### Calculated gap between filled and empty levels and maximum atomic spin moment of point defects in crystals that contain calcium

The values in the table are not measured but calculated: gap between filled and empty levels and maximum atomic spin moment for 14 point defects in crystals that contain calcium, obtained with mBJ in VASP. A relaxation with r2SCAN preceded these calculations and provided the crystal structures.

```
crystal	crystal structure	defect	gap between filled and empty levels (eV)	max. spin moment of an atom (μB)
K2CaC2O6	R-3m	25% Sr	2.85	0.21
CaF2	fluorite	25% K	0.00	0.14
SrCaOsH6	F-43m	Co-doped, cell of 36 atoms	0.00	0.69
CaMg3H8	Immm	H vacancy (next to 1 Ca, 1 H and 2 Mg), cell of 23 atoms	1.38	0.07
CaCu2O2	I4_1/amd	12.5% Co	1.70	1.94
SrCaO2	R-3m	As-doped, cell of 28 atoms	1.54	0.42
CaWO4	I4_1/a	Ta-doped, cell of 24 atoms	0.31	0.41
Ca3LiMgB3N6	R-3m	O-doped, cell of 28 atoms	1.60	0.19
CaMgC2O6	R-3	Ga-doped, cell of 40 atoms	0.00	0.30
Ca2AsI	P3m1	11.1% Sn	0.93	0.43
CaTaAlO5	C2/c	Hg-doped, cell of 32 atoms	0.80	0.40
CaMoO4	I4_1/a	12.5% N	2.31	0.58
CaMgFeH6	F-43m	Al-doped, cell of 36 atoms	0.00	0.26
CaTe2	Pa-3	P-doped, cell of 24 atoms	0.00	0.30
```

Looking down the maximum atomic spin moment column, the largest value belongs to CaCu2O2 with 12.5% Co (1.94 μB) and the smallest to the H vacancy in CaMg3H8 (0.07 μB). Comparing the maximum atomic spin moment and the gap between filled and empty levels column, we find no clear trend between them.